Crystals of space group Fm-3m compared by elastic constant C12 and density

Here we look at 10 crystals of space group Fm-3m. For each one, the elastic constant C12 and density were computed with MACE-MPA-0, using MACE, and the results are collected in the table.

\begin{tabular}{lrr}
\hline
crystal & C12 (GPa) & density (g/cm³) \\
\hline
Cs2HfCl6 & 4.3 & 3.48 \\
Sr2NbAgO6 & 121.8 & 5.54 \\
NaLuZr2O6 & 83.1 & 5.61 \\
Ba2TiSnO6 & 88.1 & 6.48 \\
Ca2SbPO6 & 99.7 & 4.41 \\
ZrNiF6 & 28.6 & 3.31 \\
BaCaHf2O6 & 86.7 & 7.30 \\
Ba2AlSbO6 & 115.6 & 6.56 \\
Ni8CN & 135.9 & 8.08 \\
Cs2MoCl6 & 3.0 & 3.04 \\
\hline
\end{tabular}

As a rough rule, crystals with a higher elastic constant C12 also tend to have a higher density. The trend breaks for Sr2NbAgO6 and BaCaHf2O6: Sr2NbAgO6 has a higher elastic constant C12 (121.8 GPa, against 86.7 GPa for BaCaHf2O6), but the density of Sr2NbAgO6 is lower, at 5.54 g/cm³ against 7.30 g/cm³. The 6 crystals that contain oxygen have a mean elastic constant C12 of 99.2 GPa. For the others the mean is 43.0 GPa.